Listed below are the minimum direct gaps of 13 crystals that contain aluminium, as calculated with r2SCAN+rVV10 in VASP. The crystal structures had previously been relaxed with LDA. The mean atomic mass is not a result of the calculations but follows directly from the chemical formula.

| crystal | structure | minimum direct gap (eV) | mean atomic mass (u) |
|---|---|---|---|
| AlN | NiAs type | 6.15 | 20.49 |
| Sc2AlGaO6 | R3 | 5.21 | 28.26 |
| AlN | zinc blende | 4.97 | 20.49 |
| LaLuAl2O6 | I-42m | 4.37 | 46.38 |
| LuScAl2O6 | I-42m | 3.51 | 36.99 |
| Al3GaAsP3 | R3m | 2.22 | 39.81 |
| Al4AsP3 | Amm2 | 1.68 | 34.47 |
| AlGa4As3P2 | R3m | 1.55 | 59.26 |
| Al3SbAsP | Imm2 | 1.54 | 51.43 |
| AlGa5AsP5 | Cm | 1.22 | 50.45 |
| Al6Sb2As3P | Pmm2 | 1.08 | 55.10 |
| GaAlSb2 | Cm | 0.66 | 85.06 |
| AlIn6Sb3As4 | Imm2 | 0.22 | 98.63 |

Values of the minimum direct gap range from 0.22 eV for AlIn6Sb3As4 to 6.15 eV for AlN (NiAs type). Across the table, a larger minimum direct gap mostly coincides with a lower mean atomic mass. The tendency does not hold for LaLuAl2O6 and Al4AsP3. With a minimum direct gap of 4.37 eV, LaLuAl2O6 exceeds Al4AsP3 (1.68 eV), but its mean atomic mass, 46.38 u, is higher than that of Al4AsP3, 34.47 u. AlGa4As3P2 and AlGa5AsP5 likewise run counter to the trend, since for AlGa4As3P2 a larger minimum direct gap (1.55 eV versus 1.22 eV) is accompanied by a higher mean atomic mass (59.26 u versus 50.45 u). A mean minimum direct gap of 1.36 eV is obtained for the 7 crystals that contain arsenic, and one of 4.14 eV for the rest.